## Outward shift of the neighbours and maximum shift of a host atom for a set of point defects in crystals that contain sulfur

The table lists outward shift of the neighbours and maximum shift of a host atom for 17 point defects in crystals that contain sulfur, calculated with Stillinger-Weber in LAMMPS 22 Jul 2025.

```
crystal,crystal structure,defect,mean outward shift of neighbours (Å),max. shift of a host atom (Å)
Cd6SeS5,P3m1,"Cd vacancy (site 6 of 6), cell of 35 atoms",-0.33,0.442
Cd2SeS,R3m,"Cd vacancy (next to 1 S and 3 Se), cell of 27 atoms",-0.32,0.469
Hg4TeSeS2,P-4m2,"Se-on-Te antisite, cell of 32 atoms",-0.12,0.126
Zn4TeSeS2,Pm,"S-on-Se antisite, cell of 32 atoms",-0.07,0.075
Cd3Hg3Se5S,P3m1,"S-on-Se antisite (site 1 of 5), cell of 36 atoms",-0.07,0.072
ZnHg2Te2S,Imm2,"Zn vacancy, cell of 29 atoms",-0.07,0.416
Cd3SeS2,P3m1,"Se vacancy (site 1 of 2), cell of 35 atoms",-0.06,0.073
Hg4SeS3,P-43m,"Hg vacancy, cell of 31 atoms",0.00,0.070
Cd2HgS3,P3m1,"Hg-on-Cd antisite (site 2 of 2), cell of 24 atoms",0.01,0.008
MoTeS,–,"Te-on-S antisite, sheet, cell of 36 atoms",0.05,0.098
Zn3Cd4SeS6,R3m,"Se-on-S antisite (site 1 of 6), cell of 42 atoms",0.06,0.064
Zn4CdS5,R3m,"Cd-on-Zn antisite (site 1 of 4), cell of 30 atoms",0.13,0.147
CdHgSeS,R3m,"Hg-on-S antisite, cell of 28 atoms",0.13,0.187
Zn3HgS4,P-4m2,"Hg-on-Zn antisite (site 1 of 2), +1.2% biaxial strain in the (001) plane, cell of 32 atoms",0.14,0.148
Zn3TeSeS,P3m1,"Zn vacancy (next to 3 S and 1 Se), cell of 35 atoms",0.15,0.189
Cd2TeS,R3m,"Te-on-S antisite, cell of 28 atoms",0.18,0.184
Zn5CdSe2S4,P3m1,"Se-on-Zn antisite (site 5 of 5), cell of 36 atoms",0.19,0.259
```

The outward shift of the neighbours ranges from −0.33 Å for the Cd vacancy in Cd6SeS5 to 0.19 Å for the Se-on-Zn antisite in Zn5CdSe2S4. Within this set, maximum shift of a host atom does not follow outward shift of the neighbours in any clear way.